# Calculated defect formation energy and outward shift of the neighbours for ruthenium vacancies in crystals that contain ruthenium

We calculated defect formation energy and outward shift of the neighbours for 6 ruthenium vacancies in crystals that contain ruthenium. All values come from PET-OMAD-S calculations carried out in UPET.

| crystal | crystal structure | defect | defect formation energy (eV) | mean outward shift of neighbours (Å) |
|---|---|---|---|---|
| TaRu3 | Cu3Au type | Ru vacancy, cell of 31 atoms | 2.37 | -0.013 |
| AlRu | CsCl type | Ru vacancy, cell of 31 atoms | 0.08 | 0.012 |
| Al6NiRh2Ru3 | Immm | Ru vacancy (14-fold site), cell of 23 atoms | 1.34 | -0.017 |
| LaRu2Si2 | I4/mmm | Ru vacancy, cell of 24 atoms | 2.40 | -0.051 |
| ZrRuAs | P-62m | Ru vacancy, cell of 26 atoms | 1.09 | -0.001 |
| NiRu | R-3m | Ru vacancy, cell of 31 atoms | 1.68 | -0.037 |

There is a general tendency for a larger outward shift of the neighbours to go with a lower defect formation energy. The comparison of the Ru vacancy in TaRu3 with the Ru vacancy in Al6NiRh2Ru3 runs against the tendency: the outward shift of the neighbours of the Ru vacancy in TaRu3 is larger (-0.013 Å against -0.017 Å), whereas its defect formation energy is higher (2.37 eV against 1.34 eV). Of all the entries, the Ru vacancy in AlRu reaches the largest outward shift of the neighbours and the Ru vacancy in LaRu2Si2 the smallest, with 0.012 Å and -0.051 Å respectively. The energies listed are those of neutral defects, where atoms are exchanged with the pure elements.